Here we collect the band gap and effective hole mass of 8 crystals that contain germanium. Every value was calculated with PBE, using VASP 6.6.1. The crystal structures had been relaxed beforehand with rVV10.

```
crystal	band gap (eV)	hole mass (mₑ)
Sc2Ge2S5 (P-3m1)	1.0	0.6
Ge2SeS (Pmn2_1)	1.0	0.4
GeSnS2 (Pmn2_1)	0.9	0.4
Sc2Ge2Se5 (P-3m1)	0.8	0.6
Sc2Ge2Te5 (P-3m1)	0.7	0.8
Ga2Ge2O5 (P-3m1)	0.7	1.0
InGe2SbSe5 (P3m1)	0.6	0.4
Ge2Pb2TeSe2S (Pm)	0.5	0.3
```

Sc2Ge2S5 1.0 eV, Sc2Ge2Se5 0.8 eV, Sc2Ge2Te5 0.7 eV: along this series, where one element moves down its group, the band gap falls at every step. Sorting by band gap leaves the effective hole mass scattered without a clear pattern.